Here we give the work function and density of states near the Fermi level of 11 films that contain tantalum. The values come from r2SCAN+SOC calculations in the unnamed code. Before these calculations, all structures had been relaxed with PBE.

| crystal | crystal structure | film | work function (eV) | DOS within 0.2 eV of the Fermi level (states/eV per atom) |
|---|---|---|---|---|
| TaWSi2GeSn(100) | – | 8 Å, Sn at the surface | 4.66 | 0.518 |
| TaWSi2GeC(100) | – | 8 Å, C at the surface | 4.57 | 0.477 |
| TaWSi2Ge2(100) | – | 8 Å, Ge at the surface | 4.43 | 0.598 |
| Ta3Mo2Si10(0001) | – | 11 Å, Mo at the surface | 4.43 | 0.491 |
| TaN(11-20) | WC type | 4.4 Å | 4.27 | 0.942 |
| TaSi2(0001) | P6_222 | 11.0 Å | 4.21 | 0.666 |
| TaW2N3(11-20) | P-6m2 | 4.4 Å | 4.19 | 0.636 |
| TiTaAl4(010) | Amm2 | 3.9 Å | 4.18 | 0.543 |
| TiTaN2(10-10) | P-3m1 | 10.2 Å | 4.13 | 0.465 |
| TaMoCN(11-20) | P3m1 | 4.4 Å | 4.01 | 0.368 |
| Ta4Nb3Mo11(100) | – | 8 Å, Ta at the surface | 3.79 | 0.893 |

In this table, the density of states near the Fermi level and the work function show no clear relation.